**Computed lattice parameter a and density of crystals of space group Fd-3m**

For 9 crystals of space group Fd-3m, the lattice parameter a and density were calculated with HSE06 in the unnamed code and collected in the table below.

| crystal | a (Å) | density (g/cm³) |
|---|---|---|
| Ta | 7.635 | 16.2 |
| Nb | 7.631 | 8.3 |
| PbSe2 | 11.257 | 6.8 |
| PbS2 | 10.799 | 5.7 |
| SnSe2 | 10.921 | 5.6 |
| Sr2NF | 10.661 | 4.6 |
| SnS2 | 10.424 | 4.3 |
| ZrS2 | 10.449 | 3.6 |
| TiO2 | 8.312 | 1.8 |

The largest lattice parameter a in the table belonged to PbSe2 (11.257 Å), the smallest to Nb (7.631 Å). Across these crystals, the density and the lattice parameter a varied without any clear relation to each other.